Minimum direct gap and bulk modulus of crystals of space group P2_1/c

This entry collects 9 crystals of space group P2_1/c. For each one I list the minimum direct gap and bulk modulus, calculated in the unnamed plane-wave code at the PBE level.

| crystal | minimum direct gap (eV) | bulk modulus (GPa) |
|---|---|---|
| YScAl2O6 | 3.329 | 137 |
| LaScAl2O6 | 3.855 | 113 |
| ScAl2InO6 | 1.938 | 130 |
| SiGeO4 | 2.670 | 234 |
| LuScAl2O6 | 3.017 | 146 |
| HfGeO4 | 2.378 | 201 |
| GeSnO4 | 0.773 | 181 |
| RbPH2O4 | 5.162 | 22 |
| HfSe2O6 | 4.254 | 28 |

RbPH2O4 has the largest minimum direct gap in the table (5.162 eV), and GeSnO4 has the smallest minimum direct gap (0.773 eV). On the whole the bulk modulus falls as the minimum direct gap rises, with some exceptions. Compare SiGeO4 and ScAl2InO6. The minimum direct gap of SiGeO4 is larger (2.670 eV against 1.938 eV), and still its bulk modulus is higher (234 GPa against 130 GPa). Taking only the 3 crystals that contain germanium, I get a mean minimum direct gap of 1.940 eV. The others give 3.592 eV.